For 7 crystals that contain zinc, the density and volume per atom given below were obtained from PBEsol+D4 calculations performed in VASP.

| crystal | structure | density (g/cm³) | volume per atom (Å³) |
|---|---|---|---|
| ZnS | zinc blende | 4.27 | 18.93 |
| ZnS | wurtzite | 4.27 | 18.93 |
| ZnS | P6_3mc | 4.28 | 18.92 |
| ZnSe | zinc blende | 5.44 | 22.03 |
| ZnO | wurtzite | 5.79 | 11.68 |
| ZnO | Cmmm | 6.00 | 11.26 |
| ZnCu | CsCl type | 8.85 | 12.10 |

ZnSe has the largest volume per atom in the table (22.03 Å³), and ZnO (Cmmm) the smallest volume per atom (11.26 Å³). The data show a tendency for the density to be lower in crystals whose volume per atom is larger. The tendency does not hold for ZnSe relative to ZnS (zinc blende): with 22.03 Å³ against 18.93 Å³, ZnSe has the larger volume per atom, but its density of 5.44 g/cm³ is higher than that of ZnS (zinc blende), 4.27 g/cm³. That ZnSe is denser than ZnS (zinc blende) despite its larger volume per atom is explained by the heavier atoms of ZnSe: the mean atomic mass is 72.2 u, compared with 48.7 u. A mean volume per atom of 18.93 Å³ is found for the 3 crystals that contain sulfur, against 14.27 Å³ for the rest.